### The surface energy and net spin moment per atom of films with (100) faces

Below are calculated values for 10 films with (100) faces. The table gives the surface energy and net spin moment per atom, computed with PBE in Quantum ESPRESSO.

```json
[
  {"crystal": "NbMnO4(100)", "crystal structure": "I-4m2", "film": "3.9 Å", "surface energy (J/m²)": 0.311, "net moment per atom (μB)": 0.667},
  {"crystal": "TiFeSb4(100)", "crystal structure": "I422", "film": "10.0 Å", "surface energy (J/m²)": 0.589, "net moment per atom (μB)": 0.353},
  {"crystal": "CrCuF4(100)", "crystal structure": "Cmmm", "film": "6.8 Å", "surface energy (J/m²)": 0.789, "net moment per atom (μB)": 0.674},
  {"crystal": "MnO2(100)", "crystal structure": "rutile", "film": "8.9 Å", "surface energy (J/m²)": 0.841, "net moment per atom (μB)": 1.000},
  {"crystal": "CrO2(100)", "crystal structure": "P4_2/mnm", "film": "4.4 Å", "surface energy (J/m²)": 0.844, "net moment per atom (μB)": 0.667},
  {"crystal": "MnAlGe(100)", "crystal structure": "P4/nmm", "film": "3.9 Å", "surface energy (J/m²)": 1.325, "net moment per atom (μB)": 1.134},
  {"crystal": "LiFeF4(100)", "crystal structure": "Cmmm", "film": "9.7 Å", "surface energy (J/m²)": 1.364, "net moment per atom (μB)": 0.787},
  {"crystal": "FePd3(100)", "crystal structure": "Pmmn", "film": "8.9 Å", "surface energy (J/m²)": 1.444, "net moment per atom (μB)": 1.036},
  {"crystal": "NiPd(100)", "crystal structure": "C2/m", "film": "8.7 Å", "surface energy (J/m²)": 1.529, "net moment per atom (μB)": 0.566},
  {"crystal": "VCoCu(100)", "crystal structure": "I4mm", "film": "6.0 Å", "surface energy (J/m²)": 2.477, "net moment per atom (μB)": 0.361}
]
```

The highest surface energy belongs to VCoCu(100), at 2.477 J/m². The lowest belongs to NbMnO4(100), at 0.311 J/m². No clear link between the surface energy and the net spin moment per atom appears in these results. The surface energy of MnO2(100) is 0.841 J/m², close to the 0.844 J/m² of CrO2(100). The net spin moment per atom, however, is 1.000 μB for MnO2(100) and 0.667 μB for CrO2(100).